Here are 13 crystals that contain ruthenium, each with its bulk modulus and transverse speed of sound. None of these numbers is measured. They come from SevenNet-0 calculations that I ran in SevenNet 0.13.0.

| crystal | bulk modulus (GPa) | transverse speed of sound (km/s) |
|---|---|---|
| NiRuSn8 (I-4c2) | 65.46 | 1.269 |
| RuPbO3 (cubic perovskite) | 168.60 | 1.447 |
| ThRu2Ge2 (I4/mmm) | 143.61 | 1.738 |
| Co3Ag5Ru2 (P-6m2) | 132.90 | 1.929 |
| Ru2SiGe (P2_1) | 95.11 | 1.985 |
| Al2CoPtRu2 (P4mm) | 197.72 | 2.028 |
| AlRhRu (Pmmm) | 190.75 | 2.172 |
| TaAlRu2 (P4/mmm) | 250.13 | 2.229 |
| Co3Ru (Cmc2_1) | 206.18 | 2.237 |
| IrRuO4 (Cmmm) | 246.88 | 2.542 |
| RuWO4 (I4_1md) | 232.35 | 2.638 |
| TaRuO4 (Pmn2_1) | 206.88 | 2.657 |
| CoRuSi2 (P2_1) | 193.09 | 2.710 |

The highest bulk modulus in the table belongs to TaAlRu2, at 250.13 GPa, and the lowest to NiRuSn8, at 65.46 GPa. Crystals with a higher bulk modulus mostly turn out to have a higher transverse speed of sound as well.

The tendency does not hold for TaAlRu2 compared with CoRuSi2. Although the bulk modulus of TaAlRu2 is higher (250.13 GPa against 193.09 GPa), its transverse speed of sound, 2.229 km/s, is lower than the 2.710 km/s of CoRuSi2. A further case is RuPbO3 compared with Ru2SiGe. Here RuPbO3 has the higher bulk modulus (168.60 GPa, against 95.11 GPa for Ru2SiGe), and still its transverse speed of sound of 1.447 km/s is lower than the 1.985 km/s I obtained for Ru2SiGe. The 4 crystals that contain oxygen average 213.68 GPa in bulk modulus. The remaining ones average 163.88 GPa.